This table holds mean nearest-neighbour distance and ionisation energy of 7 films with (010) faces, each computed with PBEsol using the unnamed plane-wave code.

| crystal | crystal structure | film | mean nearest-neighbour distance (Å) | ionisation energy (eV) |
|---|---|---|---|---|
| InAgS2(010) | Pna2_1 | 8.2 Å | 2.4345 | 5.9 |
| CaZrS3(010) | Pnma | 3.7 Å | 2.4463 | 6.2 |
| Ge7C(010) | Cm | 7.6 Å | 2.2031 | 4.6 |
| Li3Al2GaO6(010) | C2/m | 12.8 Å | 1.9132 | 6.0 |
| Ga3AlN4(010) | Cm | 6.3 Å | 1.8574 | 5.9 |
| In3BiS6(010) | P2_1/m | 5.8 Å | 2.4498 | 5.5 |
| Cu2GeS3(010) | Imm2 | 5.5 Å | 2.1991 | 4.9 |

Knowing the mean nearest-neighbour distance of a crystal here says little about its ionisation energy. The ionisation energy spans 4.6 eV (Ge7C(010)) to 6.2 eV (CaZrS3(010)).